# Notes on Debye temperature, lattice parameter a and bulk modulus of crystals of space group Pm-3m

I used the unnamed code with PBEsol to calculate the Debye temperature, lattice parameter a and bulk modulus of the 8 crystals of space group Pm-3m in this table.

```
crystal,elastic Debye temperature (K),a (Å),bulk modulus (GPa)
Ba3InO,184,5.417,36.36
Al4SbAs3,248,5.376,81.34
Lu4SeS3,267,5.372,107.61
Y3InN,401,4.761,94.34
Hf3VN4,550,4.435,269.85
TiCr3N4,811,4.118,269.78
Ti3CrN4,895,4.174,292.86
Ti4C3N,978,4.269,278.14
```

As a rule in this table, a higher Debye temperature goes together with a higher bulk modulus. One pair that does not fit is Y3InN (Debye temperature 401 K, bulk modulus 94.34 GPa) and Lu4SeS3 (Debye temperature 267 K, bulk modulus 107.61 GPa). The Debye temperature of Y3InN is higher, and still its bulk modulus is lower. Averaged over the 5 crystals that contain nitrogen, the bulk modulus is 240.99 GPa. For the rest it is 75.10 GPa. I get the highest bulk modulus for Ti3CrN4, at 292.86 GPa, and the lowest bulk modulus for Ba3InO, at 36.36 GPa.